## On the net spin moments per atom of crystals that contain iron

For 10 crystals that contain iron, the net spin moments per atom were calculated in GPAW with r2SCAN, and the table collects the results. Structural relaxation had been done separately, with PBEsol. The mean atomic mass followed directly from the chemical formula.

```
crystal      structure  mean atomic mass (u)  net moment per atom (μB)
FeSbSe3            R3c                  82.9                     0.000
CrGaFeCo         F-43m                  59.1                     1.843
Fe6Si3Ge2Sn       P3m1                  56.9                     0.893
FeSe              R-3m                  67.4                     0.000
MnCr4FeS8        F-43m                  41.1                     1.499
FeRuSiP             Pm                  54.0                     0.218
Fe3Ge2Pb        P6/mmm                  86.7                     1.049
FeCo         CsCl type                  57.4                     2.387
AlFeO3             R3c                  26.2                     1.000
FeCo3S8            R-3                  40.8                     0.242
```

The mean atomic mass of Fe6Si3Ge2Sn (56.9 u) was close to that of FeCo (57.4 u), yet their net spin moment per atom differed clearly, 0.893 μB against 2.387 μB. In this set, the net spin moment per atom did not follow the mean atomic mass in any recognisable pattern. The mean net spin moment per atom was 1.491 μB for the 3 crystals that contain cobalt, against 0.666 μB for the rest.